The table lists the distance to the site's neighbours, substitution energy and change in volume per atom of 16 scandium-doped crystals, all calculated with PET-OMat-S in UPET.

```
crystal     crystal structure                      defect  mean distance to neighbours (Å)  substitution energy (eV)  change in volume (%)
ZrV2              cubic Laves  Sc-doped, cell of 24 atoms                           3.0916                     0.669                  0.19
TiSiC2                   P3m1  Sc-doped, cell of 36 atoms                           2.1696                     1.000                  1.27
ZnTe                 wurtzite  Sc-doped, cell of 36 atoms                           2.8096                    -0.607                  1.47
VC                  rock salt  Sc-doped, cell of 32 atoms                           2.1583                     0.182                  1.87
ZrHfO4                   P2_1  Sc-doped, cell of 24 atoms                           2.1967                     2.419                 -0.49
YTaO4                    C2/c  Sc-doped, cell of 24 atoms                           2.3033                     1.024                 -2.49
TiTa2WSi4                Pmm2  Sc-doped, cell of 32 atoms                           2.8500                    -0.165                  0.20
Zr2Hf3N5                 R-3m  Sc-doped, cell of 30 atoms                           2.2713                    -0.617                 -0.37
Ti5Nb                  P6/mmm  Sc-doped, cell of 36 atoms                           3.0369                     0.286                  0.79
Ti2CoNiSi8               Cmmm  Sc-doped, cell of 24 atoms                           2.7264                     0.059                  1.90
HfTaNbC3                P-3m1  Sc-doped, cell of 36 atoms                           2.3134                     0.668                 -0.05
NbN                   WC type  Sc-doped, cell of 36 atoms                           2.2757                    -0.868                  0.14
ZrCoNiSi2               I-4m2  Sc-doped, cell of 25 atoms                           2.9842                     0.132                  0.15
NbSiC2                 P6_3mc  Sc-doped, cell of 32 atoms                           2.1858                    -0.650                  0.69
TiTa3C4                  Pmmm  Sc-doped, cell of 32 atoms                           2.2686                    -0.612                  0.33
HfSi2                    Cmcm  Sc-doped, cell of 30 atoms                           2.7955                    -0.076                  0.16
```

Knowing the distance to the site's neighbours of a crystal here says little about its substitution energy. With distances to the site's neighbours of 2.3033 Å and 2.2713 Å, Sc-doped YTaO4 and Sc-doped Zr2Hf3N5 are close in distance to the site's neighbours. Their substitution energies differ clearly, at 1.024 eV and -0.617 eV.

Among the 5 crystals that contain carbon, the distance to the site's neighbours averages 2.2191 Å. Outside this group the average is 2.6674 Å. At the top of the distance to the site's neighbours range stands Sc-doped ZrV2 with 3.0916 Å. At the bottom stands Sc-doped VC with 2.1583 Å. The pure elements serve as the source and sink of atoms for the defect energies, and the defects carry no charge.